Surface energy and mean nearest-neighbour distance of films that contain molybdenum

Here are 16 films that contain molybdenum. The surface energy and mean nearest-neighbour distance in each row come from LDA calculations run in VASP 6.6.1.

| crystal | crystal structure | film | surface energy (J/m²) | mean nearest-neighbour distance (Å) |
|---|---|---|---|---|
| TaWMo(100) | Fmm2 | 4.7 Å | 3.87 | 2.52 |
| W2Mo(10-10) | P-3m1 | 15.4 Å | 3.73 | 2.63 |
| WMo4(110) | I4/m | 14.8 Å | 3.58 | 2.64 |
| ZrMoCN(11-20) | P3m1 | 6.0 Å | 3.01 | 2.06 |
| MoN(11-20) | P6_3/mmc | 5.6 Å | 2.83 | 2.06 |
| TiTaNbMo3(010) | Cmm2 | 4.5 Å | 2.74 | 2.56 |
| Li3AlMo2O6(100) | C2/m | 9.0 Å | 2.64 | 1.92 |
| ZrMo2N3(10-10) | P6_322 | 13.0 Å | 2.58 | 2.13 |
| TiMoN2(10-10) | P-3m1 | 7.3 Å | 2.51 | 2.06 |
| MoSi2(0001) | P6_222 | 6.6 Å | 2.39 | 2.50 |
| WMo2Si6(001) | C222 | 6.5 Å | 2.33 | 2.51 |
| MoSiGe(110) | I4mm | 6.8 Å | 2.24 | 2.55 |
| RbFeMo2O8(10-10) | P-3m1 | 4.9 Å | 1.97 | 1.78 |
| MoO2(001) | P4_2/mnm | 6.7 Å | 1.92 | 1.91 |
| Li2ZrMoO6(11-20) | R-3 | 5.1 Å | 0.82 | 1.81 |
| TiZnMoO6(010) | Cm | 7.3 Å | 0.76 | 1.80 |

Crystals with a higher surface energy mostly have a larger mean nearest-neighbour distance too. Compare ZrMoCN(11-20) and MoSiGe(110). The surface energy of ZrMoCN(11-20) is higher, 3.01 J/m² against 2.24 J/m², but its mean nearest-neighbour distance is smaller: 2.06 Å against 2.55 Å. MoN(11-20) against WMo2Si6(001) is another exception. MoN(11-20) has the higher surface energy, 2.83 J/m² against 2.33 J/m², yet its mean nearest-neighbour distance is smaller: 2.06 Å against 2.51 Å.